Quantum ESPRESSO calculations with PBEsol gave the volume per atom, density and density of states near the Fermi level of the 12 crystals of four elements set out in the table. Unlike the other columns, the mean atomic mass is not a computed quantity but follows from the formula.

| crystal | structure | volume per atom (Å³) | density (g/cm³) | mean atomic mass (u) | DOS within 0.2 eV of the Fermi level (states/eV per atom) |
|---|---|---|---|---|---|
| HfTi2V2N5 | Immm | 9.452 | 7.838 | 44.6 | 0.6 |
| Ti2VW2N5 | I4mm | 9.452 | 10.266 | 58.4 | 0.5 |
| Nb2WCN2 | P3m1 | 10.560 | 10.737 | 68.3 | 0.2 |
| Al2GaPN4 | I-42m | 11.027 | 3.966 | 26.3 | 0.2 |
| KScRu2O6 | I-42m | 11.178 | 5.678 | 38.2 | 0.6 |
| CoNiPtW | Pmmm | 12.636 | 16.313 | 124.1 | 1.3 |
| HfCuPbO4 | I4mm | 13.065 | 9.319 | 73.3 | 0.1 |
| NiPd2PtSi4 | Pm | 13.968 | 8.603 | 72.4 | 0.3 |
| Zr2TiVSi4 | Pmm2 | 15.830 | 5.161 | 49.2 | 0.5 |
| NiCuSe2S2 | P2/m | 16.658 | 5.720 | 57.4 | 0.5 |
| CaCoAgAs2 | I-4m2 | 18.186 | 6.514 | 71.3 | 0.8 |
| AlSbPN | P3m1 | 18.934 | 4.247 | 48.4 | 0.3 |

The highest density in the table belongs to CoNiPtW (16.313 g/cm³), and the lowest to Al2GaPN4 (3.966 g/cm³). Where the density is higher, the mean atomic mass is mostly higher as well, though not in every case.

It does not hold for HfTi2V2N5 against Zr2TiVSi4: density 7.838 g/cm³ against 5.161 g/cm³, but mean atomic mass 44.6 u against 49.2 u, so the mean atomic mass of HfTi2V2N5 is lower. Although the atoms of Zr2TiVSi4 are heavier than those of HfTi2V2N5, Zr2TiVSi4 comes out less dense. The reason is volume per atom: 15.830 Å³ against 9.452 Å³. Of the crystals listed, 3 contain tungsten. Their mean density is 12.439 g/cm³, whilst the others come to 6.338 g/cm³.

A caution: some of these crystals exist only on paper, and calculations like these cannot show whether they can be made.